For 7 crystals that contain sulfur I computed Poisson's ratio and bulk modulus at the HSE06 level in the unnamed plane-wave code. The table gives the values.

| crystal | structure | Poisson's ratio | bulk modulus (GPa) |
|---|---|---|---|
| Ga2CuPSeS | C222_1 | 0.28 | 76.6 |
| CdPb3S4 | Pm-3m | 0.27 | 59.5 |
| BeCu3S4 | P-43m | 0.33 | 87.1 |
| Ga2CuPS2 | I-4m2 | 0.28 | 81.3 |
| CdPb5S6 | C2/m | 0.28 | 53.9 |
| LiCdAgSiS4 | I-4 | 0.32 | 51.1 |
| PbS | rock salt | 0.26 | 57.3 |

The largest value of Poisson's ratio in this set, 0.33, is that of BeCu3S4. The smallest, 0.26, is that of PbS. Comparing the Poisson's ratio with the bulk modulus, I find no consistent pattern. I separated the 3 crystals that contain lead from the rest. Their mean Poisson's ratio is 0.27, that of the rest 0.30.